### Films with (110) faces: ionisation energy and minimum direct gap

This entry records calculated ionisation energy and minimum direct gap for 6 films with (110) faces. All values were obtained with PBEsol+D3 as implemented in GPAW. The crystal structures were relaxed beforehand with r2SCAN.

```
crystal       crystal structure    film  ionisation energy (eV)  minimum direct gap (eV)
CaC2(110)                I4/mmm   8.1 Å                    4.93                    1.909
Li2SiO3(110)             Cmc2_1   4.7 Å                    5.57                    3.932
AlP(110)            zinc blende  13.5 Å                    5.58                    1.336
GaAgSe2(110)              I-42d   4.2 Å                    6.05                    2.474
AlSb(110)           zinc blende  13.2 Å                    4.88                    1.220
TlBi(110)           zinc blende   4.8 Å                    4.13                    0.817
```

The ionisation energy ranges from 4.13 eV for TlBi(110) to 6.05 eV for GaAgSe2(110). Crystals with a higher ionisation energy tend to have a larger minimum direct gap as well. The tendency does not hold for AlP(110) and CaC2(110). Although the ionisation energy of AlP(110) is higher (5.58 eV, compared with 4.93 eV), its minimum direct gap of 1.336 eV is smaller than the 1.909 eV of CaC2(110). With values of 5.57 eV and 5.58 eV, Li2SiO3(110) and AlP(110) hardly differ in ionisation energy. Their minimum direct gap, however, is 3.932 eV and 1.336 eV respectively.